**Minimum direct gap, ionisation energy and electron affinity for a set of films that contain oxygen**

For 12 films that contain oxygen, the table gives the minimum direct gap, ionisation energy and electron affinity as obtained from HSE06 calculations carried out with the unnamed code. The atomic positions and cell shapes had already been relaxed with PBEsol before the present calculations.

| crystal | crystal structure | film | minimum direct gap (eV) | ionisation energy (eV) | electron affinity (eV) |
|---|---|---|---|---|---|
| GeO2(0001) | P3_121 | 17.1 Å | 5.215 | 9.665 | 4.6 |
| Li2ScInO4(100) | I-4m2 | 4.2 Å | 4.104 | 6.105 | 2.3 |
| SrCaTi2O6(100) | I-42m | 8.1 Å | 4.042 | 7.159 | 3.1 |
| SiO2(100) | P4_12_12 | 10.1 Å | 3.955 | 8.159 | 4.2 |
| Zr2Ge4SO11(10-11) | – | 12 Å, S at the surface | 3.901 | 7.221 | 3.4 |
| HfTiO4(001) | P2/c | 10.1 Å | 3.812 | 6.987 | 3.2 |
| Ba2Cu2O3(100) | – | 13 Å, Ba at the surface | 3.376 | 4.474 | 1.2 |
| BaCaCu2O3(100) | – | 13 Å, Ca at the surface | 3.067 | 5.038 | 2.0 |
| MgPbO3(11-20) | R3c | 8.1 Å | 2.163 | 7.920 | 5.8 |
| La5Bi5S2O18(001) | – | 10 Å, S at the surface | 1.245 | 6.589 | 5.3 |
| Sr2Ca2Bi2O(100) | Imm2 | 4.8 Å | 0.973 | 2.805 | 1.8 |
| Cu4SeO(110) | P-43m | 9.9 Å | 0.710 | 5.870 | 5.2 |

The highest ionisation energy in the table belongs to GeO2(0001) (9.665 eV), the lowest to Sr2Ca2Bi2O(100) (2.805 eV). As a rule, though not always, a crystal with a higher ionisation energy also has a larger electron affinity.

An exception is found in SrCaTi2O6(100) and Cu4SeO(110), where the crystal with the higher ionisation energy, SrCaTi2O6(100) (7.159 eV against 5.870 eV), has the smaller electron affinity, 3.1 eV against 5.2 eV. A further exception is found for SiO2(100) and La5Bi5S2O18(001). The ionisation energy of SiO2(100) is higher (8.159 eV against 6.589 eV), yet its electron affinity is smaller (4.2 eV against 5.3 eV). Among the entries, 3 crystals contain calcium. Their ionisation energy averages 5.001 eV, while the others average 6.999 eV.